The following table collects the maximum shift of a host atom, outward shift of the neighbours and defect formation energy for 13 point defects in crystals that contain aluminium. Every entry comes from a calculation with PET-OMat-S in UPET.

```
crystal      crystal structure                                                                defect  max. shift of a host atom (Å)  mean outward shift of neighbours (Å)  defect formation energy (eV)
GaAlN2                    P3m1                                    N-on-Al antisite, cell of 36 atoms                            0.2                                   0.1                          8.86
Al2SeS                       –                            Al-on-Se antisite, sheet, cell of 36 atoms                            0.5                                   0.4                          3.76
Al2GaAs3                  P3m1                           As vacancy (next to 4 Al), cell of 23 atoms                            0.3                                  -0.2                          3.66
Al2AsP                   P-4m2                                          As vacancy, cell of 31 atoms                            0.2                                  -0.2                          3.62
AlSb                  wurtzite  Al vacancy, +1% biaxial strain in the (0001) plane, cell of 35 atoms                            0.2                                  -0.2                          2.56
AlGaInN3                  P3m1                   N vacancy (next to 3 Ga and 1 In), cell of 23 atoms                            0.2                                   0.0                          2.19
AlPt3                   I4/mcm                            Pt vacancy (site 1 of 2), cell of 31 atoms                            0.1                                  -0.1                          1.60
Al2In2BiP3                  Pm            Bi-on-In antisite (next to 1 Bi and 3 P), cell of 32 atoms                            0.2                                   0.2                          1.53
AlGa5As2P4                P3m1                     As-on-Ga antisite (site 1 of 5), cell of 36 atoms                            0.1                                   0.1                          1.51
AlCu3               Cu3Au type                     Al-on-Cu antisite (site 2 of 2), cell of 32 atoms                            0.1                                   0.0                          0.73
AlGaSbP                   Pmm2                                   Ga-on-Al antisite, cell of 32 atoms                            0.0                                   0.0                          0.22
AlGa3Sb4                    Pm                     Al-on-Ga antisite (site 2 of 6), cell of 32 atoms                            0.0                                   0.0                          0.00
Al3Ga2In3N8               P3m1                     Al-on-Ga antisite (site 2 of 2), cell of 48 atoms                            0.1                                  -0.1                         -1.79
```

Of all the crystals listed, the N-on-Al antisite in GaAlN2 has the highest defect formation energy, 8.86 eV, while the Al-on-Ga antisite in Al3Ga2In3N8 has the lowest, -1.79 eV. In most rows, the maximum shift of a host atom is larger when the defect formation energy is higher. This is a tendency rather than a strict rule. An exception appears with the N-on-Al antisite in GaAlN2 and the As vacancy in Al2GaAs3. Although the N-on-Al antisite in GaAlN2 has the higher defect formation energy (8.86 eV against 3.66 eV), its maximum shift of a host atom of 0.2 Å is smaller than the 0.3 Å of the As vacancy in Al2GaAs3. Each defect is neutral, and any atom added or removed is exchanged with its pure element.